### Crystals that contain caesium: longitudinal speed of sound, elastic constant C44 and band gap

Values of longitudinal speed of sound, elastic constant C44 and band gap for 15 crystals that contain caesium follow. They were calculated with LDA in VASP 6.6.1.

```
crystal       structure  longitudinal speed of sound (km/s)  C44 (GPa)  band gap (eV)
Cs2TeCl6          Fm-3m                               2.867       11.9            2.3
Cs2NaScF6         Fm-3m                               4.311       27.5            7.1
CsBa2PBr2         P-6m2                               3.165       16.1            1.0
CsKCdSe2          P-4m2                               3.084        6.3            0.9
Cs2NaAlF6         Fm-3m                               4.236       32.1            7.3
Cs2NaBiF6         Fm-3m                               3.647       18.2            4.9
Cs2ICl             R-3m                               2.469       12.9            3.8
CsYTe2             R-3m                               3.271       23.8            1.0
CsBa2PI2          P-6m2                               2.978       16.4            1.0
Cs2Te      antifluorite                               2.151        3.7            1.7
CsCl          CsCl type                               3.146       14.0            5.0
CsBa2PCl2         P-6m2                               3.395       15.1            1.0
CsKMgSe2          P-4m2                               3.355        7.5            1.5
CsPbBr2Cl        P4/mmm                               2.882        4.2            1.2
Cs4WTeO6             P3                               2.551        3.1            2.1
```

In most cases a crystal with a higher longitudinal speed of sound also has a higher elastic constant C44. CsKMgSe2 is an exception: its longitudinal speed of sound is higher than that of CsBa2PI2 (3.355 km/s against 2.978 km/s), yet its elastic constant C44 is lower (7.5 GPa against 16.4 GPa).

The longitudinal speed of sound ranges from 2.151 km/s for Cs2Te to 4.311 km/s for Cs2NaScF6. Mean longitudinal speed of sound: 4.065 km/s for the 3 crystals that contain sodium, 2.943 km/s for the rest.